Using VASP 6.6.1 with PBEsol, the maximum atomic spin moment and work function were calculated for each of 12 films that contain cobalt, and the table records the results.

| crystal | crystal structure | film | max. spin moment of an atom (μB) | work function (eV) |
|---|---|---|---|---|
| HfCo(110) | CsCl type | 8.8 Å | 0.000 | 4.01 |
| CdCoIrSi(110) | P4mm | 8.0 Å | 0.689 | 4.77 |
| Co2Sb(100) | P4/nmm | 7.4 Å | 1.560 | 4.60 |
| CoCu2(100) | C2/m | 12.2 Å | 1.568 | 5.06 |
| CoNi4(001) | C2/m | 5.2 Å | 1.688 | 4.69 |
| FeCoB2(100) | Pmn2_1 | 4.5 Å | 1.743 | 5.21 |
| Co3Ni2Ru(11-20) | P3m1 | 7.6 Å | 1.891 | 4.55 |
| Co2Pd(100) | Immm | 6.5 Å | 1.980 | 4.49 |
| CoPt(001) | Pmma | 4.6 Å | 2.032 | 5.47 |
| FeCoB(110) | Fmmm | 3.6 Å | 2.482 | 4.50 |
| FeCoPt(11-20) | P3m1 | 5.3 Å | 2.963 | 4.74 |
| MnFeCoNi(110) | Pmm2 | 4.0 Å | 3.592 | 4.61 |

In this set, the maximum atomic spin moment ranged from 0.000 μB for HfCo(110) to 3.592 μB for MnFeCoNi(110). We found no clear connection between work function and maximum atomic spin moment among these crystals. With a work function of 4.60 eV, Co2Sb(100) was close to MnFeCoNi(110) at 4.61 eV. Their maximum atomic spin moments, however, were clearly apart, at 1.560 μB and 3.592 μB. We split the table into the 4 crystals that contain iron and the others. The mean maximum atomic spin moment was 2.695 μB for the first group and 1.426 μB for the second.